# A table of density of states near the Fermi level and maximum atomic spin moment for point defects in crystals that contain iron

Using the unnamed code with r2SCAN, we calculated the density of states near the Fermi level and maximum atomic spin moment of 10 point defects in crystals that contain iron. The results are tabulated here. Prior to these calculations, the geometries were relaxed using PBEsol.

| crystal | crystal structure | defect | DOS within 0.4 eV of the Fermi level (states/eV per atom) | max. spin moment of an atom (μB) |
|---|---|---|---|---|
| HfFeGe | P-62m | Ge vacancy (next to 3 Fe and 6 Hf), cell of 26 atoms | 0.68 | 2.4 |
| FeNiB | Ima2 | B-on-Ni antisite, cell of 24 atoms | 0.49 | 2.4 |
| MnFe6Co | Amm2 | Co-on-Fe antisite (site 4 of 4), cell of 32 atoms | 0.73 | 2.7 |
| GaFe6Bi | P-6m2 | Fe vacancy (site 2 of 2), cell of 23 atoms | 0.53 | 2.8 |
| Fe7Ni | Cmmm | Fe-on-Ni antisite, cell of 32 atoms | 0.53 | 2.8 |
| MnFe3Ni12 | P4/mmm | far pair of Co dopants, cell of 16 atoms | 0.55 | 3.4 |
| TiFeO3 | R-3 | Fe interstitial, cell of 41 atoms | 0.36 | 3.4 |
| MnAlFeAu | F-43m | Cu-doped, cell of 32 atoms | 0.51 | 3.4 |
| KLaTaFeO6 | P4mm | O vacancy (site 4 of 4), cell of 29 atoms | 0.18 | 3.7 |
| Ti2MnFeO6 | R3 | Cu-doped, cell of 40 atoms | 0.21 | 3.8 |

Crystals with a higher density of states near the Fermi level tend to have a smaller maximum atomic spin moment. An exception is MnFe3Ni12 (far pair of Co dopants), whose density of states near the Fermi level of 0.55 states/eV per atom exceeds that of the B-on-Ni antisite in FeNiB (0.49 states/eV per atom), yet whose maximum atomic spin moment (3.4 μB) is larger than that of the B-on-Ni antisite in FeNiB (2.4 μB).